# Films that contain gallium compared by electron affinity and band gap

Below are the electron affinity and band gap of 12 films that contain gallium, all calculated in GPAW 26.7.0 at the PBEsol+D3(BJ) level. Structures: relaxed with PBEsol before these calculations.

```
crystal,crystal structure,film,electron affinity (eV),band gap (eV)
GaInP2(11-20),R3m,8.0 Å,4.075,1.264
Ga2AsN(11-20),P3m1,3.6 Å,3.193,2.045
LiGaO2(001),P4_12_12,9.6 Å,3.682,2.704
AlGaSbP(11-20),P3m1,16.4 Å,4.193,0.402
Ga2SbAs(11-20),–,"8 Å, As at the surface",3.851,0.806
Ga2AsP(11-20),P3m1,3.9 Å,3.696,1.878
GaSb(10-10),wurtzite,3.7 Å,3.575,1.270
GaIn4P5(100),Imm2,8.2 Å,4.042,1.226
AlGaPN(11-20),P3m1,7.0 Å,4.274,1.087
GaIn2Sb3(100),I-4m2,9.0 Å,4.049,0.493
GaInO3(10-10),P6_3/mmc,8.6 Å,5.107,1.111
AlGaSbAs(11-20),R3m,8.4 Å,4.140,0.794
```

The electron affinity ranges from 3.193 eV for Ga2AsN(11-20) to 5.107 eV for GaInO3(10-10). In most pairs of crystals, the one with the larger electron affinity has the smaller band gap. The trend fails for GaInO3(10-10) against GaIn2Sb3(100). With the larger electron affinity (5.107 eV against 4.049 eV), GaInO3(10-10) has the larger band gap (1.111 eV against 0.493 eV). The same holds for GaInP2(11-20) relative to Ga2SbAs(11-20): with 4.075 eV against 3.851 eV, GaInP2(11-20) has the larger electron affinity, and its band gap is nevertheless larger, at 1.264 eV against 0.806 eV. The 4 crystals that contain indium average 4.318 eV in electron affinity, the others 3.825 eV.